### Crystals of four elements: minimum direct gap and formation energy

Using PBEsol in Quantum ESPRESSO 7.5, minimum direct gap and formation energy were calculated for 13 crystals of four elements, and the table gives the results. The column of mean atomic mass follows from the formula alone.

```
crystal,mean atomic mass (u),minimum direct gap (eV),formation energy (eV/atom)
KAlAgF5 (Pmmm),33.62,3.19,-2.7006
Zr2TiGeO8 (C222),35.91,3.02,-2.9138
HfSi3Ge2N8 (C2),37.15,1.94,-0.8206
Zr2GeSnO8 (P-4m2),41.81,1.00,-2.4400
Y3Al3In2N8 (Cm),43.09,1.30,-0.9906
Cs2ZnS2O6 (R-3m),44.66,4.20,-1.6133
HfSiSn2O8 (P2/m),47.67,2.05,-2.3520
ZnCu2GeS4 (I-42m),49.17,0.42,-0.4901
ZrHfSn2O8 (P422),52.93,2.96,-2.6009
Zr2GaTlO6 (Amm2),55.25,2.30,-2.3956
Cs2ScAgCl6 (P-3m1),63.13,2.80,-1.8636
VPb2BiO6 (Amm2),77.03,1.27,-1.6056
Bi4INO4 (C2/m),104.08,0.31,-0.6885
```

Looking at the formation energy alone, the range runs from -2.9138 eV/atom for Zr2TiGeO8 to -0.4901 eV/atom for ZnCu2GeS4. The formation energy and the minimum direct gap tend to move in opposite directions: a crystal whose formation energy is higher usually has a smaller minimum direct gap. Against the trend, the minimum direct gap of Cs2ZnS2O6 (4.20 eV) is larger than that of Zr2GeSnO8 (1.00 eV), even though the formation energy of Cs2ZnS2O6 is higher, -1.6133 eV/atom against -2.4400 eV/atom. Taking the 3 crystals that contain nitrogen as one group, their mean formation energy is -0.8332 eV/atom, against -2.0976 eV/atom for the rest.